### Table of Poisson's ratio and density for crystals of space group Amm2 that contain nitrogen

Using UPET 0.3.1 with PET-OMAD-S, the Poisson's ratio and density were calculated for 7 crystals of space group Amm2 that contain nitrogen. The table shows the results.

\begin{tabular}{lrr}
\hline
crystal & Poisson's ratio & density (g/cm³) \\
\hline
Sc6Al3GaN10 & 0.20 & 4.5 \\
Sc6AlGa3N10 & 0.21 & 5.1 \\
TaNbN2 & 0.24 & 11.8 \\
ZrTi2WN2 & 0.26 & 8.6 \\
ZrNb3CN3 & 0.27 & 8.0 \\
Sc3Ta3AlGaN2 & 0.28 & 8.7 \\
WMoN2 & 0.34 & 12.8 \\
\hline
\end{tabular}

On the whole, the density is higher where the Poisson's ratio is higher. Compare ZrNb3CN3 with TaNbN2. The Poisson's ratio of ZrNb3CN3 is higher (0.27 against 0.24), while its density is lower (8.0 g/cm³ against 11.8 g/cm³).

At the top of the range of Poisson's ratio is WMoN2 with 0.34. At the bottom is Sc6Al3GaN10 with 0.20. The 3 crystals that contain gallium have a mean Poisson's ratio of 0.23. For the others, the mean is 0.28.